The table below lists the surface energy, ionisation energy and mean nearest-neighbour distance of 10 films with (001) faces. All values were calculated with PBE in VASP.

```
crystal       crystal structure    film  surface energy (J/m²)  ionisation energy (eV)  mean nearest-neighbour distance (Å)
AgCl(001)             rock salt  16.8 Å                   0.12                    5.55                                 2.78
CdSe2(001)                 Pa-3   6.7 Å                   0.13                    5.07                                 2.52
Ba2SnO4(001)             I4/mmm  20.2 Å                   0.46                    3.67                                 2.28
Ba2TiO4(001)             I4/mmm   6.7 Å                   0.35                    3.26                                 2.22
ZrO2(001)              I4_1/amd   5.4 Å                   1.09                    5.89                                 2.08
SnO2(001)                  Pbcn   5.3 Å                   1.22                    7.33                                 2.02
HfO2(001)                P2_1/c   5.3 Å                   1.15                    7.06                                 1.98
TeO2(001)            P2_12_12_1  13.2 Å                   0.44                    6.92                                 1.89
TiO2(001)                P2_1/c   5.0 Å                   0.51                    7.43                                 1.82
MgC2(001)                I4/mmm  11.3 Å                   1.03                    6.77                                 1.57
```

The largest mean nearest-neighbour distance in the table belongs to AgCl(001) (2.78 Å). The smallest mean nearest-neighbour distance belongs to MgC2(001) (1.57 Å). As a rule, crystals with a higher ionisation energy have a smaller mean nearest-neighbour distance, though the tendency is not strict. One exception is AgCl(001). Its ionisation energy is higher than that of Ba2TiO4(001) (5.55 eV against 3.26 eV), yet its mean nearest-neighbour distance is larger (2.78 Å against 2.22 Å).